Results on band gaps for crystals that contain sulfur

For 13 crystals that contain sulfur, the band gaps have been calculated with WC, using PySCF 2.15.1. The results are collected in the table below. Before the present calculations, r2SCAN had been used to relax the crystal structures. The mean atomic mass is included for reference. It is obtained from the formula and does not depend on the calculations.

```
crystal,band gap (eV),mean atomic mass (u)
CaS (rock salt),2.643,36.1
K2S (antifluorite),2.401,36.8
K2As4S7 (C2/c),1.714,46.3
SnS2 (Fd-3m),1.146,60.9
AgHgSI (Pmma),1.097,116.9
CdPbS2 (P3m1),1.040,95.9
ZnAlInTe2S2 (C2),0.866,75.2
TaCuS3 (Pnma),0.432,68.1
Cd2HgS3 (P3m1),0.257,86.9
Hg6TeSeS4 (P3m1),0.000,128.2
ZnPbS2 (P4mm),0.000,84.2
PdSeS (P2_13),0.000,72.5
Cd2TeS (R3m),0.000,96.1
```

Where the mean atomic mass is higher, the band gap is usually smaller. One departure from the trend concerns AgHgSI and PdSeS. With a mean atomic mass of 116.9 u, AgHgSI lies above PdSeS at 72.5 u, but its band gap, 1.097 eV, is larger than that of PdSeS, 0.000 eV. With WC, calculated band gaps usually fall below the measured values. Calculations of this type do not indicate whether each of these crystals can be synthesised. Some are known only on paper.